We calculated the mean nearest-neighbour distance and surface energy of 8 films with (010) faces with PET-OMAD-S, using UPET 0.3.1. The results are collected in the table.

| crystal | crystal structure | film | mean nearest-neighbour distance (Å) | surface energy (J/m²) |
|---|---|---|---|---|
| TaW(010) | Cmmm | 9.2 Å | 2.71 | 3.0 |
| TaW2Mo2(010) | Fmm2 | 6.8 Å | 2.69 | 3.2 |
| WMo(010) | Cmme | 8.9 Å | 2.65 | 3.2 |
| HfMoAs2(010) | Imm2 | 7.1 Å | 2.58 | 1.8 |
| YNbSi4(010) | Amm2 | 5.5 Å | 2.55 | 1.8 |
| Ga3SbAsP(010) | Cm | 8.1 Å | 2.41 | 0.6 |
| MgSiAs2(010) | Pna2_1 | 8.4 Å | 2.38 | 0.6 |
| Zn6Se5S(010) | Cm | 18.1 Å | 2.37 | 0.4 |

- Crystals with a larger mean nearest-neighbour distance mostly had a higher surface energy as well, though not in every case.
- The trend did not hold for TaW(010) and WMo(010): TaW(010) had the larger mean nearest-neighbour distance (2.71 Å, against 2.65 Å for WMo(010)), but its surface energy, 3.0 J/m², was lower than that of WMo(010), 3.2 J/m².
- Averaged over the 3 crystals that contain tungsten, the surface energy was 3.1 J/m². For the remaining crystals the mean was 1.0 J/m².